For 8 crystals of two elements, the formation energy and mean nearest-neighbour distance were computed with Quantum ESPRESSO using WC. The values are collected in the table below.

```
crystal     structure  formation energy (eV/atom)  mean nearest-neighbour distance (Å)
BAs         rock salt                        0.84                                2.295
WSi2           P6/mmm                        0.27                                2.522
MnZn        CsCl type                        0.09                                2.546
MgSe         wurtzite                       −1.23                                2.571
TaRu3      Cu3Au type                       −0.18                                2.731
HgTe           P3_221                       −0.09                                2.753
In2Au    antifluorite                       −0.25                                2.837
ZrAl3      Cu3Au type                       −0.49                                2.880
```

Crystals with a higher formation energy tend to have a smaller mean nearest-neighbour distance. Counter to this trend, the formation energy of HgTe (−0.09 eV/atom) is higher than that of MgSe (−1.23 eV/atom), and yet the mean nearest-neighbour distance of HgTe (2.753 Å) is larger than that of MgSe (2.571 Å). No crystal in the table exceeds ZrAl3 in mean nearest-neighbour distance (2.880 Å), and none falls below BAs (2.295 Å).